For 8 crystals of space group C2/c, the table gives the lattice parameter c, formation energy and band gap. These are calculated values, obtained with PBE+D3(BJ) in GPAW 26.7.0.

```
crystal,c (Å),formation energy (eV/atom),band gap (eV)
PtSnSe4,6.60,-0.3915,0.0
TaPtSe4,6.27,-0.4927,0.0
BiAsN2F2,5.24,-0.5676,2.2
SnCl4,6.22,-1.0495,2.2
TiCl4,5.93,-1.6778,2.3
ZnWO4,4.79,-1.8885,3.3
ZrCl4,6.23,-1.9508,3.4
HfCl4,6.22,-1.9599,3.8
```

The formation energy mostly runs against the band gap. Crystals whose band gap is larger generally show a lower formation energy. For the 4 entries that contain chlorine, the formation energy averages -1.6595 eV/atom. For all other entries the average is -0.8351 eV/atom.